The table lists 10 films that contain sulfur. For each one it gives the electron affinity and ionisation energy. All values were calculated with r2SCAN in the unnamed plane-wave code.

| crystal | crystal structure | film | electron affinity (eV) | ionisation energy (eV) |
|---|---|---|---|---|
| Lu4S5O(100) | C2 | 4.9 Å | 3.01 | 5.59 |
| SrCu2SiS4(100) | I-42m | 15.3 Å | 3.18 | 4.88 |
| Sr2FeCuSO3(100) | P4/nmm | 7.7 Å | 3.37 | 3.53 |
| Ga4CdBi4S(010) | R3m | 4.4 Å | 3.62 | 4.72 |
| Bi2SO2(100) | Pnnm | 5.7 Å | 3.91 | 5.41 |
| BeAg2SnS4(100) | I-4 | 11.3 Å | 3.96 | 5.68 |
| CuSiAsS(11-20) | R3m | 3.8 Å | 4.03 | 5.50 |
| Sc2TeS2(010) | Immm | 7.6 Å | 4.13 | 5.59 |
| CdHgTeS(11-20) | R3m | 6.7 Å | 4.33 | 5.60 |
| InTlS2(100) | I4/mcm | 7.7 Å | 4.63 | 6.33 |

The ionisation energy and the electron affinity tend to rise together. Where the ionisation energy is higher, the electron affinity is usually larger too. Not every crystal fits. Lu4S5O(100) has a higher ionisation energy than Ga4CdBi4S(010), 5.59 eV against 4.72 eV. Yet its electron affinity is smaller, 3.01 eV against 3.62 eV. BeAg2SnS4(100) breaks the pattern too when set beside Sc2TeS2(010). It has the higher ionisation energy of the two, 5.68 eV against 5.59 eV. Its electron affinity of 3.96 eV is still smaller than the 4.13 eV found for Sc2TeS2(010). On average, the electron affinity is 3.43 eV for the 3 crystals that contain oxygen, and 3.98 eV for the others.